All values of elastic constant C12 and maximum zone-centre phonon frequency without LO shift in the table refer to 10 crystals that contain tellurium and were computed with LAMMPS 22 Jul 2025 at the Stillinger-Weber level.

| crystal | C12 (GPa) | max. phonon at Γ, no LO shift (cm⁻¹) |
|---|---|---|
| Hg3Te2Se (P3m1) | 35.1 | 203.7 |
| Cd2Hg2Te3Se (R3m) | 32.9 | 219.5 |
| ZnCd2HgTe4 (P-4m2) | 27.3 | 257.6 |
| Zn3Hg2Te5 (I-4m2) | 31.0 | 272.5 |
| Zn3Hg3Te5Se (P3m1) | 37.9 | 289.8 |
| Zn4Te3Se (R3m) | 49.4 | 307.0 |
| Zn5Te3Se2 (I-4m2) | 44.5 | 310.3 |
| Zn8TeSe7 (R3m) | 57.5 | 332.4 |
| Zn3Te2S (P3m1) | 72.4 | 409.2 |
| Zn5Te2SeS2 (I-4m2) | 56.8 | 425.0 |

The elastic constant C12 is highest for Zn3Te2S (72.4 GPa) and lowest for ZnCd2HgTe4 (27.3 GPa). A higher maximum zone-centre phonon frequency without LO shift is mostly found in crystals whose elastic constant C12 is also higher. This trend does not hold for every pair, however. Of Hg3Te2Se and ZnCd2HgTe4, Hg3Te2Se has the higher elastic constant C12 (35.1 GPa against 27.3 GPa), yet its maximum zone-centre phonon frequency without LO shift (203.7 cm⁻¹) is lower than that of ZnCd2HgTe4 (257.6 cm⁻¹).

These calculations do not establish that all of the crystals can be made. Some of them exist only on paper.